## Worked example with crystals that contain yttrium: density, mean nearest-neighbour distance and formation energy

In this example, MACE 0.3.16 and MACE-MPA-0 were used to calculate the density, mean nearest-neighbour distance and formation energy for 7 crystals that contain yttrium, and the results are collected in the table below. The mean atomic mass in the table is not a calculated result. It follows directly from the chemical formula.

| crystal | density (g/cm³) | mean atomic mass (u) | mean nearest-neighbour distance (Å) | formation energy (eV/atom) |
|---|---|---|---|---|
| YScAl2N4 (Cmmm) | 4.5 | 30.48 | 2.206 | -1.22 |
| YGaSb2 (P3m1) | 4.7 | 100.54 | 2.775 | -0.28 |
| YSc6AlN8 (Pmm2) | 4.5 | 31.11 | 2.222 | -1.76 |
| Y7ScO12 (Pm) | 5.5 | 42.96 | 2.247 | -3.56 |
| YSc2Al2N5 (R-3m) | 4.6 | 30.28 | 2.184 | -1.51 |
| LaYSc2O6 (P-6m2) | 4.7 | 41.37 | 2.128 | -3.65 |
| YZn5 (P6/mmm) | 6.8 | 69.30 | 2.673 | -0.29 |

Looking down the column, YGaSb2 has the largest mean nearest-neighbour distance in the table (2.775 Å), while LaYSc2O6 has the smallest (2.128 Å). Next, compare mean atomic mass and mean nearest-neighbour distance. In this table, a higher mean atomic mass usually goes along with a larger mean nearest-neighbour distance. Exceptions do occur, such as LaYSc2O6 compared with YScAl2N4. With 41.37 u against 30.48 u, LaYSc2O6 has the higher mean atomic mass, but its mean nearest-neighbour distance (2.128 Å) is smaller than that of YScAl2N4 (2.206 Å). These results do not tell us which of the crystals can be made. Some of them have only ever existed on paper.